Results for crystals that contain strontium: band gaps

We start with 8 crystals that contain strontium. Their band gaps were calculated with HSE06 in the unnamed code, and the table shows the results. Before these calculations, the structures had been relaxed with another method, PBEsol. The mean atomic mass was not obtained from the calculations but simply worked out from each formula.

```
crystal              band gap (eV)  mean atomic mass (u)
Sr5W5Si6 (Cm)                 0.00                 95.36
SrNiWAs2 (I-4m2)              0.00                 96.00
SrRuO3 (I4/mcm)               0.00                 47.34
Sr3Fe2CoO6 (P4/mmm)           0.00                 44.12
SrTiAl2O6 (I-42m)             2.87                 28.54
SrMnWO6 (P312)                3.82                 46.93
Sr4TiSnO8 (C2/m)              5.01                 46.07
Sr2HfSnO6 (I4/m)              5.95                 56.84
```

There is no obvious tendency connecting band gap and mean atomic mass in this table, so one cannot be used to guess the other.